Using VASP at the PBE level, the maximum gap near the Fermi level and defect formation energy were worked out for 13 point defects in crystals that contain selenium, as the table shows.

```
crystal,crystal structure,defect,max. gap near the Fermi level (eV),defect formation energy (eV)
Sc4Se3S3,–,"Se-on-S antisite (6-fold site), sheet, cell of 20 atoms",1.5,0.287
Zn5Se2S3,R3m,"Se interstitial, cell of 31 atoms",1.4,2.401
Pt4Se7S,–,"Pt-on-Se antisite (site 1 of 5), sheet, cell of 24 atoms",1.2,1.972
Cs2Se5,P2_12_12_1,"Se vacancy (site 5 of 5), cell of 27 atoms",1.1,-0.693
Zn2TeSe,P3m1,"Zn vacancy (next to 4 Se), cell of 31 atoms",1.0,2.617
Cd2SeS,Pm,"S-on-Se antisite (site 4 of 4), cell of 32 atoms",0.8,-0.038
InBi2SbTe3Se3,–,"Se-on-Te antisite (next to 1 Bi and 2 In), sheet, cell of 20 atoms",0.6,-0.296
Mn2TeSe,Cm,"Se vacancy, cell of 31 atoms",0.6,3.836
CdPbSeS,R3m,"Se vacancy, cell of 27 atoms",0.5,1.936
Ge3TeSeS,Cm,"Te-on-S antisite, −1.5% biaxial strain in the (11-20) plane, cell of 24 atoms",0.3,0.441
SnSe2,–,"Sn-on-Se antisite, sheet, cell of 36 atoms",0.3,1.715
Cd6Te2SeS3,P3m1,"S vacancy (site 3 of 3), cell of 35 atoms",0.3,2.412
Pb4Te2SeS,C2/m,"Se-on-Pb antisite (next to 1 S, 2 Se and 3 Te), cell of 32 atoms",0.2,1.809
```

Across these crystals, the defect formation energy and the maximum gap near the Fermi level appeared to vary independently. Averaged over the 6 crystals that contain tellurium, the maximum gap near the Fermi level came to 0.5 eV. For the others it was 1.0 eV. Here the defects were neutral. Atoms added or removed were exchanged with the pure elements, and the energies reflect that.